Calculations with MS2 in GPAW have given us the maximum gap near the Fermi level and maximum atomic spin moment of 6 point defects in crystals that contain nitrogen, which are set out in the table below. All calculations start from structures that had previously been relaxed with PBEsol.

```
crystal    crystal structure                                                                     defect  max. gap near the Fermi level (eV)  max. spin moment of an atom (μB)
Ga5InN6                   R3                                                 Ni-doped, cell of 24 atoms                                0.66                             1.811
AlGa2N3                   Cm                                 Ga vacancy (site 4 of 4), cell of 23 atoms                                0.90                             0.258
GaAlN2                  C222  N interstitial, −1.5% biaxial strain in the (110) plane, cell of 33 atoms                                1.14                             0.166
Ge3N4                  Fd-3m                                                                   16.7% In                                1.42                             0.079
Si3Ge3N8                 P-6                                                  C-doped, cell of 28 atoms                                1.44                             0.246
Al2GaInN4                 Pm                                  N vacancy (site 3 of 4), cell of 31 atoms                                2.27                             0.141
```

The table suggests that a larger maximum gap near the Fermi level goes, more often than not, with a smaller maximum atomic spin moment. The comparison between C-doped Si3Ge3N8 and the N interstitial in GaAlN2 runs the other way. Although the maximum gap near the Fermi level of C-doped Si3Ge3N8 is larger, at 1.44 eV against 1.14 eV, its maximum atomic spin moment is larger, at 0.246 μB against 0.166 μB. Of all the entries, the N vacancy in Al2GaInN4 shows the largest maximum gap near the Fermi level, namely 2.27 eV, and Ni-doped Ga5InN6 the smallest, namely 0.66 eV.